Below are the minimum optical phonon frequency and maximum zone-centre phonon frequency without LO shift of 7 crystals that contain palladium. All values come from PBE calculations run in VASP.

```
crystal   structure  min. optical phonon at Γ (cm⁻¹)  max. phonon at Γ, no LO shift (cm⁻¹)
PdPtF8           C2                               28                                644.13
Sr2PdO3        Immm                             -143                                595.46
HgPdO2         Pmna                              -93                                553.30
PdPb2O3        Immm                             -173                                550.13
TiPdSi2      Pmc2_1                               86                                411.25
LaPd2Si2     I4/mmm                               99                                359.12
Zn2PdPt      P4/mmm                              101                                188.51
```

As a rule of thumb for this table, the higher the maximum zone-centre phonon frequency without LO shift, the lower the minimum optical phonon frequency, although the trend is not strict. The trend does not hold for PdPtF8 and PdPb2O3. The maximum zone-centre phonon frequency without LO shift is 644.13 cm⁻¹ for PdPtF8 and 550.13 cm⁻¹ for PdPb2O3, while the minimum optical phonon frequency is 28 cm⁻¹ for PdPtF8, which is higher than the -173 cm⁻¹ of PdPb2O3. Looking at the minimum optical phonon frequency, Zn2PdPt comes out on top with 101 cm⁻¹, and PdPb2O3 comes last with -173 cm⁻¹.

In the phonon table, negative frequencies stand for imaginary ones, which means the structure is not stable in this form.